**Table of net spin moment per atom and formation energy for crystals of space group Fmm2**

The table below lists net spin moment per atom and formation energy for 9 crystals of space group Fmm2. All values were calculated at the PBE level with VASP 6.6.1.

| crystal | net moment per atom (μB) | formation energy (eV/atom) |
|---|---|---|
| Ba7Al2Fe2Si9 | 0.00 | -0.34 |
| La6Fe6As12P5 | 0.00 | -0.62 |
| FeIr2Sn7 | 0.00 | -0.16 |
| V4Co2Ni2SiGe3 | 0.15 | -0.33 |
| CoPd3B2 | 0.19 | -0.02 |
| FeNi3B2 | 0.35 | -0.25 |
| FePd3B2 | 0.43 | -0.03 |
| FePt3B2 | 0.43 | 0.00 |
| CaGa3Co10C | 0.64 | -0.12 |

In general, the formation energy is higher where the net spin moment per atom is larger. The relation is a tendency, not a rule. V4Co2Ni2SiGe3 and FeIr2Sn7 do not follow this tendency. V4Co2Ni2SiGe3 has the larger net spin moment per atom (0.15 μB against 0.00 μB), but its formation energy (-0.33 eV/atom) is lower than that of FeIr2Sn7 (-0.16 eV/atom).